# Crystals that contain silver: shear modulus and density

Below are 8 crystals that contain silver with their shear modulus and density. All values are calculated: PBE, run in the unnamed code.

| crystal | shear modulus (GPa) | density (g/cm³) |
|---|---|---|
| TaNbAg2O6 (P4/m) | 83 | 7.8 |
| LaAg3Si2 (P6/mmm) | 35 | 7.2 |
| GaInAg2O4 (P-6m2) | 34 | 6.9 |
| Zn2AgAu (Heusler) | 22 | 11.2 |
| Ba2NaCu2AgO4 (P-1) | 15 | 5.2 |
| Ag2Cl (CdI2 type) | 12 | 7.0 |
| SrAg4PbO4 (C2) | 11 | 6.9 |
| La2TlCdAg4 (P4/mmm) | 11 | 8.8 |

I find no clear relation between the density and the shear modulus in this table. Mean density: 6.7 g/cm³ for the 4 crystals that contain oxygen, 8.6 g/cm³ for the rest.